## Calculated formation energy and volume per atom for crystals of space group Immm

We calculated the formation energy and volume per atom of 10 crystals of space group Immm with optB88-vdW, using CP2K 2026.2. The results are summarized in the table. Unlike the other columns, the mean atomic mass is taken from the formula, not calculated.

| crystal | mean atomic mass (u) | formation energy (eV/atom) | volume per atom (Å³) |
|---|---|---|---|
| YAl2N3 | 31 | -1.442 | 10.79 |
| YSc2N3 | 37 | -2.146 | 12.56 |
| YGa2N3 | 45 | -0.709 | 11.68 |
| TaNb2C3 | 67 | -0.700 | 11.24 |
| TaNb2N3 | 68 | -1.230 | 10.82 |
| Ta3Nb2C5 | 79 | -0.725 | 11.19 |
| Lu2YN3 | 80 | -2.098 | 13.81 |
| Ta3Nb2Si5 | 87 | -0.072 | 17.19 |
| Ba3SrSb2 | 124 | -0.946 | 43.00 |
| Ba3SrBi2 | 153 | -0.864 | 45.25 |

Crystals with a higher mean atomic mass tend to have a larger volume per atom as well. One exception is TaNb2N3. Its mean atomic mass of 68 u is higher than the 37 u of YSc2N3, but its volume per atom, 10.82 Å³, is smaller than that of YSc2N3, 12.56 Å³.